Crystals that contain platinum: net spin moments per atom

The table lists net spin moments per atom for 15 crystals that contain platinum, calculated with LDA in SIESTA. Structures were relaxed beforehand with PBEsol. The mean atomic mass is given by the formula rather than calculated.

```
crystal,structure,net moment per atom (μB),mean atomic mass (u)
Cr3Pt2W3,R32,0.2,137.21
Co4Pt5,I4/mmm,1.0,134.57
MnNi3Pt4,P4mm,0.7,126.42
Cr2Pd3Pt3,Fmmm,0.6,126.06
MnCoPt2,Pmmm,0.0,126.01
PtRu7,Im-3m,0.0,112.82
Co2Cu2PtIr,P3m1,0.6,105.38
MnFe3Pd2Pt2,Pmmm,1.6,103.18
Mn2GaPt,Pmmm,0.0,93.67
MnFeNiPt,Pmmm,0.0,91.14
FePtB,Ima2,0.8,87.25
MnCo9Pt2,P-3m1,1.3,81.29
MnNi9Pt2,P-3m1,0.7,81.11
Mn2Ni4PdPt,Pmm2,1.1,80.77
Fe6NiPtB8,C2,0.4,42.21
```

No consistent trend links mean atomic mass and net spin moment per atom in these data. Close in mean atomic mass (126.42 u, 126.01 u), MnNi3Pt4 and MnCoPt2 are clearly apart in net spin moment per atom (0.7 μB, 0.0 μB). If the table is split, the 3 crystals that contain palladium come to a mean net spin moment per atom of 1.1 μB, the rest to 0.5 μB.